For 12 point defects in crystals that contain oxygen, we calculated gap between filled and empty levels, maximum atomic spin moment, distance to the site's neighbours and change in volume per atom with r2SCAN, using VASP 6.6.1. The results are given in the following table.

```
crystal     crystal structure                                        defect  gap between filled and empty levels (eV)  max. spin moment of an atom (μB)  mean distance to neighbours (Å)  change in volume (%)
ScAlO3                    R32                    Zn-doped, cell of 40 atoms                                     0.000                               0.1                           2.0953                 1.345
Zn2CdO3                P6_3mc                     P-doped, cell of 36 atoms                                     0.000                               0.3                           2.4078                 2.417
Al2O3                    R-3c                    Ti-doped, cell of 40 atoms                                     0.000                               0.9                           2.0208                 1.802
LaYP2O8                 I-4m2                                      16.7% Ge                                     0.000                               0.1                           1.7433                 2.017
SiCO4                  I4_1md                                        25% Ga                                     0.000                               0.3                           1.7401                 0.031
LiNbO3                    R3c                    Cr-doped, cell of 40 atoms                                     0.388                               1.0                           1.9299                −1.281
K2Al2Sb2O7              P-3m1                    Pb-doped, cell of 26 atoms                                     0.589                               0.2                           2.0928                 1.636
HfTiAl4O10               Amm2                                          5% N                                     0.774                               0.5                           2.1048                 0.369
SiGeO4                   Cmmm  25% N, +1% biaxial strain in the (001) plane                                     1.364                               0.6                           1.8736                 2.226
MgO                  wurtzite                                       6.25% N                                     1.449                               0.5                           2.0504                 0.481
ZrO2                 P4_2/nmc                    Mo-doped, cell of 24 atoms                                     2.142                               1.7                           1.9814                −2.011
NiN2O6                   Pa-3                     P-doped, cell of 36 atoms                                     2.841                               1.7                           1.4687                 3.318
```

There is a general tendency for the gap between filled and empty levels to be larger in crystals whose maximum atomic spin moment is larger. An exception is found in Ti-doped Al2O3 and Pb-doped K2Al2Sb2O7. The maximum atomic spin moment is 0.9 μB for Ti-doped Al2O3 and 0.2 μB for Pb-doped K2Al2Sb2O7, so Ti-doped Al2O3 has the larger maximum atomic spin moment, while its gap between filled and empty levels, 0.000 eV, is smaller than that of Pb-doped K2Al2Sb2O7, 0.589 eV.